**Calculated volume per atom and Young's modulus for crystals that contain zirconium**

For 9 crystals that contain zirconium, the volume per atom and Young's modulus were calculated with PET-OMAD-S in UPET 0.3.1 and collected in the table below.

```
crystal            volume per atom (Å³)  Young's modulus (GPa)
ZrNbSi2 (Pmmm)                     16.5                 139.30
ZrNbCN (P4mm)                      11.5                 364.79
ZrO2 (fluorite)                    10.8                 293.67
ZrZnCu2S4 (I-42m)                  19.3                  52.09
ZrTi2N3 (P2/m)                     10.2                 370.87
ZrP (rock salt)                    17.9                 155.48
Zr3VC2N2 (R3m)                     11.3                 370.15
ZrHf3 (Imm2)                       21.9                 110.01
Zr2HfTiSi3Ge (Pm)                  16.8                 212.46
```

ZrHf3 showed the largest volume per atom in the table (21.9 Å³), while the smallest volume per atom, 10.2 Å³, was found for ZrTi2N3. The table showed a tendency for crystals of larger volume per atom to have a lower Young's modulus. Compared with ZrO2, ZrNbCN had a larger volume per atom, 11.5 Å³ against 10.8 Å³, but a higher Young's modulus, 364.79 GPa against 293.67 GPa, contrary to the tendency.